## Computed lattice parameter b and band gap for a set of crystals of space group Imma that contain indium

Using the unnamed code with r2SCAN, I calculated the lattice parameter b and band gap of 9 crystals of space group Imma that contain indium, and these are the values.

| crystal | b (Å) | band gap (eV) |
|---|---|---|
| ScInN2 | 9.143 | 1.19 |
| BaIn2 | 8.611 | 0.00 |
| InAg | 8.345 | 0.00 |
| LaIn2 | 7.734 | 0.00 |
| InRuPb | 6.585 | 0.00 |
| GaInCdO4 | 6.413 | 1.71 |
| MgGaInO4 | 6.195 | 2.93 |
| InGaZnO4 | 6.185 | 2.29 |
| ZnAlInO4 | 6.120 | 2.80 |

In general, where the lattice parameter b is larger, the band gap tends to be smaller. An exception to this tendency: ScInN2 has a lattice parameter b of 9.143 Å, above the 7.734 Å of LaIn2, but its band gap (1.19 eV) is larger than that of LaIn2 (0.00 eV). The 4 crystals that contain oxygen have a mean band gap of 2.43 eV, the others one of 0.24 eV. I cannot tell from calculations of this kind whether all of these crystals can be made, and some exist only on paper.